Calculations with G0W0@PBEsol in VASP 6.6.1 provide the band gaps of 17 crystals of space group P3m1, which are set out in the table below. The calculations start from crystal structures that had already been relaxed with PBE. It should be kept in mind that the mean atomic mass is determined by the formula and is not an outcome of the calculations.

| crystal | band gap (eV) | mean atomic mass (u) |
|---|---|---|
| ScGaN2 | 2.909 | 35.67 |
| GaInBN3 | 1.598 | 39.56 |
| ScAlN2 | 4.107 | 24.99 |
| MgZn3O4 | 2.384 | 35.56 |
| ScBN2 | 3.399 | 20.95 |
| Na2Li2SeS3 | 2.106 | 29.38 |
| Mg3HgS4 | 2.042 | 50.22 |
| NaLiSe2 | 1.140 | 46.97 |
| LaScAl2O6 | 4.322 | 33.38 |
| Al3BN4 | 5.692 | 18.47 |
| ScInN2 | 2.001 | 46.95 |
| Na3Li3Sb2 | 1.485 | 41.66 |
| ZnSiN2 | 1.757 | 30.37 |
| ScAl3N4 | 4.444 | 22.74 |
| GaSbN2 | 0.554 | 54.87 |
| LaY2ScO6 | 5.572 | 45.77 |
| YScGaN3 | 1.663 | 40.93 |

Within this set, Al3BN4 has the largest band gap, at 5.692 eV, whereas GaSbN2 has the smallest band gap, at 0.554 eV. Looking across the table, the mean atomic mass is mostly lower where the band gap is larger, even if this does not hold for every pair of crystals. The comparison between LaY2ScO6 and Na2Li2SeS3 does not fit this picture. The band gap of LaY2ScO6 is 5.572 eV, larger than the 2.106 eV of Na2Li2SeS3, but the mean atomic mass of LaY2ScO6 is higher, at 45.77 u compared with 29.38 u. A further exception is found for Mg3HgS4 and GaInBN3. Of the two, Mg3HgS4 has the larger band gap (2.042 eV against 1.598 eV), yet its mean atomic mass of 50.22 u is higher than the 39.56 u of GaInBN3. No uniform trend in the band gap is found along ScBN2 3.399 eV, ScAlN2 4.107 eV, ScGaN2 2.909 eV, ScInN2 2.001 eV, even though only one element is exchanged for the next one down its group.